Calculated net spin moments per atom for crystals that contain titanium

Calculated values of net spin moments per atom are given for 9 crystals that contain titanium. The calculations used LDA in Quantum ESPRESSO. The geometries used were relaxed with PBE in advance. The mean atomic mass is not a calculated result but follows from the formula.

| crystal | mean atomic mass (u) | net moment per atom (μB) |
|---|---|---|
| TiMn2B6 (R-3m) | 25 | 0.37 |
| TiVO4 (Pc) | 27 | 0.17 |
| Ti2NbVO8 (C2/m) | 31 | 0.16 |
| YSc2TiO6 (R32) | 32 | 0.10 |
| ZrTi2NbO8 (C222) | 34 | 0.00 |
| TiRuGe2O8 (Imm2) | 35 | 0.13 |
| Sc2TiBiO6 (R32) | 44 | 0.02 |
| TiTaNb2O8 (Pm) | 45 | 0.00 |
| TiTl3F6 (Fm-3m) | 77 | 0.07 |

Where the net spin moment per atom is larger, the mean atomic mass is mostly lower. Compare TiTl3F6 with ZrTi2NbO8: the net spin moment per atom is 0.07 μB against 0.00 μB, so larger for TiTl3F6, while the mean atomic mass of TiTl3F6 is higher, 77 u against 34 u.